**A table of electronic permittivity and longitudinal speed of sound for crystals of space group P3m1**

For 6 crystals of space group P3m1 we calculated the electronic permittivity and longitudinal speed of sound with r2SCAN, using the unnamed code, and the results are collected in the table below.

| crystal | electronic relative permittivity | longitudinal speed of sound (km/s) |
|---|---|---|
| Al2GaN3 | 4.564 | 9.36 |
| TiSiC2 | 11.284 | 9.31 |
| ScAl3Ga2N6 | 5.017 | 8.62 |
| ZrZnN2 | 7.944 | 7.07 |
| InAlN2 | 5.612 | 7.07 |
| Rb2KTa2NbO9 | 4.838 | 5.04 |

We see no clear connection between the electronic permittivity and the longitudinal speed of sound among these crystals. At one end of the range sits Al2GaN3, whose longitudinal speed of sound is 9.36 km/s, and at the other end sits Rb2KTa2NbO9, with 5.04 km/s.